For 13 crystals of three elements, the density, formation energy and mean nearest-neighbour distance were calculated with SevenNet-l3i5 in SevenNet and collected in the table below. Mean atomic masses were taken from the composition given by each formula and were not part of the calculated results.

| crystal | structure | density (g/cm³) | mean atomic mass (u) | formation energy (eV/atom) | mean nearest-neighbour distance (Å) |
|---|---|---|---|---|---|
| Ti7NbC4 | R3m | 4.9 | 39.7 | -0.6761 | 2.11 |
| Ge2SnO6 | C2/c | 4.8 | 40.0 | -1.5879 | 1.79 |
| CuSO4 | F-43m | 2.1 | 26.6 | -0.9507 | 1.56 |
| Zr4SeS7 | R3m | 3.8 | 55.7 | -1.4880 | 2.59 |
| Sn2Se3S | R-3m | 5.1 | 84.4 | -0.3401 | 2.70 |
| Si3Pb3N8 | R3 | 7.3 | 58.4 | 0.2334 | 1.85 |
| ZrPtGe | half-Heusler | 10.0 | 119.6 | -1.0091 | 2.69 |
| Zn4SeO3 | Amm2 | 5.3 | 48.6 | -1.0828 | 2.05 |
| LaP3O9 | C222_1 | 3.3 | 28.9 | -2.5397 | 1.59 |
| InCuO2 | P4mm | 6.3 | 52.6 | -0.7698 | 2.06 |
| Ag5PdSn2 | Pmm2 | 9.7 | 110.4 | -0.1121 | 2.88 |
| Mn3FeAs4 | Pm | 7.7 | 65.0 | -0.2985 | 2.36 |
| CoCu5Sn6 | R-3 | 8.0 | 90.7 | -0.0263 | 2.56 |

A larger mean nearest-neighbour distance mostly went together with a higher mean atomic mass. The tendency did not hold for Ti7NbC4 and Si3Pb3N8. With a larger mean nearest-neighbour distance (2.11 Å against 1.85 Å), Ti7NbC4 nevertheless had the lower mean atomic mass of the two (39.7 u against 58.4 u). Zr4SeS7 and Mn3FeAs4 likewise did not follow the tendency: with 2.59 Å against 2.36 Å, Zr4SeS7 had the larger mean nearest-neighbour distance, while its mean atomic mass was lower, at 55.7 u against 65.0 u for Mn3FeAs4. No crystal in the table exceeded Ag5PdSn2 in mean nearest-neighbour distance, which came to 2.88 Å, and none fell below CuSO4, at 1.56 Å.